## Density of states near the Fermi level, change in volume per atom and distance to the site's neighbours of point defects in crystals that contain carbon

We calculate the density of states near the Fermi level, change in volume per atom and distance to the site's neighbours of 18 point defects in crystals that contain carbon with PBE, using CP2K, and collect the results in the table below.

```json
[
  {"crystal": "VMoC", "crystal structure": "Cm", "defect": "25% Nb, +1% biaxial strain in the (11-20) plane", "DOS within 0.4 eV of the Fermi level (states/eV per atom)": 0.497, "change in volume (%)": 1.7, "mean distance to neighbours (Å)": 2.1334},
  {"crystal": "VC", "crystal structure": "rock salt", "defect": "25% Ti", "DOS within 0.4 eV of the Fermi level (states/eV per atom)": 0.506, "change in volume (%)": 3.0, "mean distance to neighbours (Å)": 2.1020},
  {"crystal": "SiGe4C5", "crystal structure": "Cm", "defect": "Al-doped, cell of 30 atoms", "DOS within 0.4 eV of the Fermi level (states/eV per atom)": 0.069, "change in volume (%)": -0.1, "mean distance to neighbours (Å)": 2.0066},
  {"crystal": "TiTaSi2C4", "crystal structure": "P3m1", "defect": "12.5% P", "DOS within 0.4 eV of the Fermi level (states/eV per atom)": 0.291, "change in volume (%)": -0.5, "mean distance to neighbours (Å)": 1.8554},
  {"crystal": "Ge5C3", "crystal structure": "Cm", "defect": "11.1% As", "DOS within 0.4 eV of the Fermi level (states/eV per atom)": 0.180, "change in volume (%)": 6.1, "mean distance to neighbours (Å)": 2.0484},
  {"crystal": "Ge3C", "crystal structure": "P-4m2", "defect": "8.33% Ga", "DOS within 0.4 eV of the Fermi level (states/eV per atom)": 0.128, "change in volume (%)": -0.2, "mean distance to neighbours (Å)": 2.1445},
  {"crystal": "Nb2AlC", "crystal structure": "P6_3/mmc", "defect": "12.5% B", "DOS within 0.4 eV of the Fermi level (states/eV per atom)": 0.370, "change in volume (%)": 0.5, "mean distance to neighbours (Å)": 2.2224},
  {"crystal": "HfMoCO", "crystal structure": "P3m1", "defect": "25% Nb", "DOS within 0.4 eV of the Fermi level (states/eV per atom)": 0.454, "change in volume (%)": -1.0, "mean distance to neighbours (Å)": 2.3009},
  {"crystal": "WMoC2", "crystal structure": "Pmm2", "defect": "25% P", "DOS within 0.4 eV of the Fermi level (states/eV per atom)": 0.223, "change in volume (%)": 10.2, "mean distance to neighbours (Å)": 2.3277},
  {"crystal": "Ge7C", "crystal structure": "P3m1", "defect": "14.3% Bi", "DOS within 0.4 eV of the Fermi level (states/eV per atom)": 0.335, "change in volume (%)": 12.3, "mean distance to neighbours (Å)": 2.7886},
  {"crystal": "Hf6TaC7", "crystal structure": "C2/m", "defect": "14.3% B", "DOS within 0.4 eV of the Fermi level (states/eV per atom)": 0.167, "change in volume (%)": 1.7, "mean distance to neighbours (Å)": 2.3563},
  {"crystal": "NbC", "crystal structure": "I4/mmm", "defect": "6.25% S, +1.6% biaxial strain in the (001) plane", "DOS within 0.4 eV of the Fermi level (states/eV per atom)": 0.337, "change in volume (%)": 1.4, "mean distance to neighbours (Å)": 2.4738},
  {"crystal": "Ti2GaC", "crystal structure": "P6_3/mmc", "defect": "12.5% Pb", "DOS within 0.4 eV of the Fermi level (states/eV per atom)": 0.368, "change in volume (%)": 1.8, "mean distance to neighbours (Å)": 3.0166},
  {"crystal": "TiVRuC", "crystal structure": "P-3m1", "defect": "12.5% Ir", "DOS within 0.4 eV of the Fermi level (states/eV per atom)": 0.729, "change in volume (%)": 0.0, "mean distance to neighbours (Å)": 2.8076},
  {"crystal": "ZrHfSeC", "crystal structure": "R3m", "defect": "25% P, −2.4% biaxial strain in the (0001) plane", "DOS within 0.4 eV of the Fermi level (states/eV per atom)": 0.275, "change in volume (%)": -1.5, "mean distance to neighbours (Å)": 2.7270},
  {"crystal": "Nb2C", "crystal structure": "CdI2 type", "defect": "11.1% N", "DOS within 0.4 eV of the Fermi level (states/eV per atom)": 0.459, "change in volume (%)": -0.3, "mean distance to neighbours (Å)": 2.1923},
  {"crystal": "Zr2SnC", "crystal structure": "P6_3/mmc", "defect": "12.5% Ge", "DOS within 0.4 eV of the Fermi level (states/eV per atom)": 0.357, "change in volume (%)": -1.0, "mean distance to neighbours (Å)": 3.2306},
  {"crystal": "TiNbAlC", "crystal structure": "P-3m1", "defect": "25% N", "DOS within 0.4 eV of the Fermi level (states/eV per atom)": 0.374, "change in volume (%)": -1.0, "mean distance to neighbours (Å)": 2.1946}
]
```

Across the table, the density of states near the Fermi level does not follow the change in volume per atom in any clear way. The mean change in volume per atom is 4.5 % among the 4 crystals that contain germanium and 1.1 % among the others. Ge7C with 14.3% Bi has the largest change in volume per atom in the table (12.3 %), and ZrHfSeC with 25% P has the smallest change in volume per atom (−1.5 %).